**Density of states near the Fermi level and Fermi velocity computed for crystals of four elements**

For 9 crystals of four elements, the table reports the density of states near the Fermi level and Fermi velocity, computed at the RPBE level in SIESTA. Structural relaxation was carried out separately, with PBEsol, before the properties were computed.

| crystal | structure | DOS within 0.2 eV of the Fermi level (states/eV per atom) | mean Fermi velocity (×10⁵ m/s) |
|---|---|---|---|
| ZrHfGeN | R3m | 0.41 | 6.151 |
| PtIrWMo | Pmm2 | 0.51 | 5.273 |
| NbVCN | P4/mmm | 0.55 | 5.266 |
| MnFePdSi | F-43m | 0.37 | 4.585 |
| CuIrWMo | Pmm2 | 0.66 | 4.141 |
| AgIrWMo | Pmm2 | 0.68 | 3.969 |
| MnSnAsN | P3m1 | 0.33 | 3.489 |
| TaMoAsC | P3m1 | 0.38 | 3.107 |
| MnAlFeCo | F-43m | 1.01 | 0.961 |

ZrHfGeN shows the highest Fermi velocity in the set, 6.151 ×10⁵ m/s, while MnAlFeCo shows the lowest, 0.961 ×10⁵ m/s. These data do not suggest a clear dependence of the density of states near the Fermi level on the Fermi velocity. The 3 crystals that contain manganese have a mean Fermi velocity of 3.012 ×10⁵ m/s, compared with 4.651 ×10⁵ m/s for the others.